For 14 crystals that contain phosphorus, the mean nearest-neighbour distance and formation energy were calculated with PBE in GPAW 26.7.0 and are given in the table. The formula alone determines the mean atomic mass given in the table.

```
crystal,mean nearest-neighbour distance (Å),formation energy (eV/atom),mean atomic mass (u)
YScP2O8 (I-4m2),1.6797,-2.899,27
BP (WC type),2.1881,0.873,21
NiP2 (C2/c),2.2069,-0.390,40
MgRuP2 (R3m),2.3193,-0.116,47
CdRuP2 (R3m),2.3237,0.046,69
Al5InP6 (Cm),2.3942,-0.560,36
In4As2PN (Pm),2.4108,-0.055,82
Mg4SiSn3P8 (P3m1),2.4187,-0.267,46
Ga2In2As3P (P3m1),2.5222,-0.278,78
Al2In2SbAs2P (Pm),2.5225,-0.296,73
AlIn2SbP2 (P3m1),2.5322,-0.227,73
Cu2PbAsP (P4mm),2.5419,0.072,88
Zn2GeSbP (P4mm),2.6837,0.185,71
Ba3As4P2I4 (P3m1),2.7343,-0.487,99
```

Crystals with a larger mean nearest-neighbour distance mostly have a higher mean atomic mass as well. Zn2GeSbP and In4As2PN do not fit. The mean nearest-neighbour distance is larger for Zn2GeSbP (2.6837 Å against 2.4108 Å), while the mean atomic mass of Zn2GeSbP is lower (71 u against 82 u). The trend fails for Al5InP6 and MgRuP2 as well: although Al5InP6 has the larger mean nearest-neighbour distance of the two (2.3942 Å, compared with 2.3193 Å for MgRuP2), its mean atomic mass of 36 u is lower than the 47 u of MgRuP2. The largest mean nearest-neighbour distance in the table belongs to Ba3As4P2I4 (2.7343 Å), the smallest to YScP2O8 (1.6797 Å).